I calculated the densities of states near the Fermi level of 9 crystals of four elements with r2SCAN, using GPAW, and collected the results in the following table. No calculation was needed for the mean atomic mass, as it was obtained from the formula of each crystal.

```
crystal	mean atomic mass (u)	DOS within 0.2 eV of the Fermi level (states/eV per atom)
TiCo3Ru3Mo (P4mm)	78.0	1.1
BaCuRuAs2 (I-4m2)	90.4	0.7
RbWP2F (P4/mmm)	70.1	0.5
Hf2NbMoN4 (P-6m2)	75.2	0.4
TaNbWC3 (I4mm)	82.3	0.4
InCuAu2Sb (P3m1)	138.8	0.3
ZrPtP2Cl2 (P2/m)	69.9	0.2
Ta4SnPbC4 (P3m1)	109.8	0.2
Na2TiMoO6 (P4/mmm)	28.6	0.1
```

The highest density of states near the Fermi level in the table was found for TiCo3Ru3Mo, at 1.1 states/eV per atom, while the lowest density of states near the Fermi level was that of Na2TiMoO6, at 0.1 states/eV per atom. I looked for a link between density of states near the Fermi level and mean atomic mass but found none that was clear in these data.